For 14 point defects in crystals that contain oxygen the calculated maximum atomic spin moment and maximum gap near the Fermi level are given below. The calculations used r2SCAN+D3(BJ) and were run in the unnamed code. These calculations start from structures relaxed earlier with PBEsol.

```
crystal	crystal structure	defect	max. spin moment of an atom (μB)	max. gap near the Fermi level (eV)
Rb2IBrO6	R3m	16.7% N	0.623	1.62
ScAl3O6	Cm	Al vacancy (site 2 of 3), cell of 29 atoms	0.625	4.20
ZrTiO4	Pmma	Ti vacancy, cell of 47 atoms	0.825	1.48
CdSO4	Pmn2_1	Cd vacancy, cell of 23 atoms	0.299	4.15
SiGeO4	C222_1	In-doped, cell of 24 atoms	0.182	4.23
Sr2ZrTiO6	I4/m	Sr vacancy, cell of 39 atoms	0.110	3.09
SiGeSn2O8	P2	In-doped, cell of 48 atoms	0.105	2.60
Mg3Zn2O5	R-3m	N-doped, cell of 40 atoms	0.476	2.70
LiTaO3	R3c	Ti-doped, cell of 40 atoms	0.137	3.95
ThHfSi2O8	I-4m2	P-doped, cell of 36 atoms	0.280	1.72
Sc3AlO6	R3	F interstitial, cell of 41 atoms	0.152	4.61
Mg2HfSiO6	R3	Sb-doped, cell of 40 atoms	0.155	2.53
Al3GaO6	Cm	P-doped, cell of 30 atoms	0.298	2.61
HfO2	P2_1/c	Hf vacancy, cell of 23 atoms	0.753	3.60
```

Sorting by maximum gap near the Fermi level does not bring the maximum atomic spin moments into any recognisable order. Taking the 4 crystals that contain silicon separately, their mean maximum atomic spin moment comes to 0.180 μB, while the others average 0.430 μB.